Band gaps of crystals that contain gallium

We calculate the band gaps of 12 crystals that contain gallium with LDA in SIESTA and collect the values in the table below. A relaxation with PBE provides the crystal structures used here. The mean atomic mass is not a result of the calculations but follows from the formula.

```
crystal	mean atomic mass (u)	band gap (eV)
Ga2O3 (Ia-3)	37	2.13
Ga3InO6 (Pc)	42	1.47
Al2GaInAsP3 (Pmm2)	51	1.33
Al3Ga2AsP4 (R3m)	42	1.06
Y3GaN4 (R-3m)	49	0.61
Al3GaSb4 (R3m)	80	0.40
GaInN2 (Pmn2_1)	53	0.38
GaRu (CsCl type)	85	0.00
Ga2InSbAs2 (P3m1)	88	0.00
GaFe2Ag4Si (R-3m)	80	0.00
Ga4BiSb3 (P-43m)	107	0.00
GaPbO2 (P6_3/mmc)	77	0.00
```

The table shows a tendency for the band gap to decrease as the mean atomic mass increases. Al3GaSb4 breaks the pattern relative to GaPbO2. Its mean atomic mass is higher (80 u against 77 u), and still its band gap is larger (0.40 eV against 0.00 eV). Averaged over the 3 crystals that contain oxygen, the band gap is 1.20 eV. The remaining crystals average 0.42 eV.